Each of the 11 lead-doped crystals in the table was calculated with PBE in VASP, and the columns give the resulting maximum gap near the Fermi level and substitution energy.

| crystal | crystal structure | defect | max. gap near the Fermi level (eV) | substitution energy (eV) |
|---|---|---|---|---|
| SrHfO3 | I4/mcm | Pb-doped, cell of 40 atoms | 4.005 | 4.1 |
| Li2HfWO6 | R3 | Pb-doped, cell of 40 atoms | 2.100 | 4.2 |
| Al2GaInN4 | P-42m | Pb-doped, cell of 32 atoms | 1.385 | 2.8 |
| In2Ge2O7 | C2/m | Pb-doped, cell of 33 atoms | 1.224 | 1.8 |
| SiSnC2 | P3m1 | Pb-doped, cell of 36 atoms | 1.204 | 1.7 |
| Al2PN | P3m1 | Pb-doped, cell of 36 atoms | 0.594 | 1.8 |
| Al3InAs4 | P-43m | Pb-doped, cell of 32 atoms | 0.521 | 1.8 |
| Fe2BiSbO6 | R3 | Pb-doped, cell of 40 atoms | 0.498 | 1.6 |
| GaInP2 | P3m1 | Pb-doped, cell of 36 atoms | 0.327 | 1.5 |
| Sc2InN3 | P-3m1 | Pb-doped, cell of 36 atoms | 0.259 | 2.1 |
| AlInAs2 | R3m | Pb-doped, −1.2% biaxial strain in the (0001) plane, cell of 28 atoms | 0.225 | 1.3 |

As a tendency, the maximum gap near the Fermi level grows with the substitution energy across these crystals. Compare Pb-doped Sc2InN3 and Pb-doped SiSnC2: the substitution energy is 2.1 eV for Pb-doped Sc2InN3 and 1.7 eV for Pb-doped SiSnC2, yet the maximum gap near the Fermi level of Pb-doped Sc2InN3, 0.259 eV, is smaller than that of Pb-doped SiSnC2, 1.204 eV. A mean substitution energy of 2.9 eV holds for the 4 crystals that contain oxygen, and a mean of 1.9 eV for all others. Of all entries, Pb-doped Li2HfWO6 has the highest substitution energy, 4.2 eV, and Pb-doped AlInAs2 the lowest, 1.3 eV. Neutral defects are assumed throughout, and atoms are exchanged with the pure elements in computing their energies.